Below are 11 crystals of space group Immm that contain germanium with their lattice parameter b, lattice parameter a and maximum zone-centre phonon frequency without LO shift. All values were calculated with PET-OMat-S in UPET 0.3.1.

```
crystal      b (Å)   a (Å)  max. phonon at Γ, no LO shift (cm⁻¹)
CoNi2Ge6     5.691  4.0306                                 237.3
PtGe2Te3     5.860  4.1306                                 134.6
Y2Ni2Ge      5.278  4.1277                                 225.7
Ge2SnS3      5.588  3.9261                                 200.7
ZrWGe2       4.983  3.5097                                 257.2
Ge3Se2S      5.603  3.9516                                 171.3
ZrHfGe2      5.051  3.9179                                 240.3
Pd2Pt4Si2Ge  4.005  3.9564                                 389.7
Ge2PbTe3     6.232  4.3592                                 125.8
ZrNiGe2      5.338  3.9541                                 291.0
Ge3SeS2      5.527  3.8975                                 193.3
```

Pd2Pt4Si2Ge has the highest maximum zone-centre phonon frequency without LO shift in the table, at 389.7 cm⁻¹, and Ge2PbTe3 the lowest, at 125.8 cm⁻¹. In most cases a larger lattice parameter b goes with a lower maximum zone-centre phonon frequency without LO shift, although there are exceptions. The trend breaks down for CoNi2Ge6 and Ge3SeS2. Although CoNi2Ge6 has the larger lattice parameter b of the two (5.691 Å and 5.527 Å), its maximum zone-centre phonon frequency without LO shift is higher than that of Ge3SeS2 (237.3 cm⁻¹ and 193.3 cm⁻¹).